### Calculated density of states near the Fermi level, basal-plane product of resistivity and mean free path and electron–phonon coupling constant of crystals that contain titanium

The table below gives the density of states near the Fermi level, basal-plane product of resistivity and mean free path and electron–phonon coupling constant of 11 crystals that contain titanium, all calculated with PBEsol in the unnamed plane-wave code.

| crystal | structure | DOS within 0.2 eV of the Fermi level (states/eV per atom) | basal-plane product of resistivity and mean free path (×10⁻¹⁶ Ω m²) | electron–phonon coupling λ |
|---|---|---|---|---|
| TiNbCu | P4/nmm | 0.9 | 6.4 | 0.587 |
| Ti3N2 | R-3m | 0.5 | 24.3 | 0.324 |
| Ti3Ru2 | I4/mmm | 0.5 | 10.2 | 0.170 |
| Ti2SiN | R3m | 0.3 | 9.7 | 0.223 |
| TiMoC | I4_1md | 0.7 | 12.2 | 0.547 |
| TiTaN | P3m1 | 0.3 | 25.2 | 0.200 |
| Zr2TiIn | P4/mmm | 0.9 | 10.6 | 0.668 |
| Ti2AlW | P4/mmm | 0.6 | 10.7 | 0.381 |
| TiTaMo2 | P4mm | 1.0 | 5.7 | 0.593 |
| Ti2Cu | I4/mmm | 0.6 | 15.1 | 0.302 |
| LiTi2 | I4/mmm | 0.8 | 14.8 | 0.301 |

At one end of the range stands Zr2TiIn, with an electron–phonon coupling constant of 0.668. At the other stands Ti3Ru2, with 0.170. A higher density of states near the Fermi level generally goes with a larger electron–phonon coupling constant in this table, with some exceptions. One exception is LiTi2: its density of states near the Fermi level of 0.8 states/eV per atom is higher than the 0.6 states/eV per atom of Ti2AlW, but its electron–phonon coupling constant, 0.301, is smaller than that of Ti2AlW, 0.381. Another exception concerns Ti3Ru2 and Ti2SiN. Of the two, Ti3Ru2 has the higher density of states near the Fermi level, 0.5 states/eV per atom as opposed to 0.3 states/eV per atom, whereas its electron–phonon coupling constant is smaller: 0.170 for Ti3Ru2 and 0.223 for Ti2SiN. Among the entries, 3 crystals contain nitrogen. Their mean electron–phonon coupling constant is 0.249, while that of the others is 0.444.